**Crystals of two elements compared by density and mean nearest-neighbour distance**

SIESTA calculations with PW91 give the density and mean nearest-neighbour distance of the 15 crystals of two elements listed here. The mean atomic mass requires no calculation beyond the formula.

```
crystal            density (g/cm³)  mean atomic mass (u)  mean nearest-neighbour distance (Å)
IrRu6 (P-3m1)               13.537                 114.1                                2.666
WP (WC type)                12.031                 107.4                                2.477
InPd (CsCl type)            10.040                 110.6                                2.875
HfSi (Cmmm)                  9.585                 103.3                                2.719
LaCu5 (P6/mmm)               7.999                  76.1                                2.608
Ti5Sn3 (P6_3/mcm)            6.366                  74.4                                2.762
CdO (wurtzite)               6.288                  64.2                                2.222
Ta2O5 (I4/mmm)               5.466                  63.1                                1.920
GaSb (wurtzite)              5.248                  95.7                                2.697
SnO2 (P3_221)                4.915                  50.2                                2.003
La2S3 (P-3m1)                4.574                  74.8                                2.897
SiSn (P-3m1)                 4.344                  73.4                                2.585
SiSn (wurtzite)              4.304                  73.4                                2.637
Li3Ag (Fm-3m)                3.246                  32.2                                2.775
SrSi6 (Cmcm)                 3.088                  36.6                                2.521
```

- IrRu6 has the highest density (13.537 g/cm³), SrSi6 the lowest (3.088 g/cm³).
- A higher mean atomic mass tends to go with a higher density.
- Compared with CdO, La2S3 has a higher mean atomic mass, 74.8 u against 64.2 u, but a lower density, 4.574 g/cm³ against 6.288 g/cm³.
- The lower density of La2S3 relative to CdO, despite heavier atoms, follows from its larger volume per atom: 27.2 Å³ against 17.0 Å³.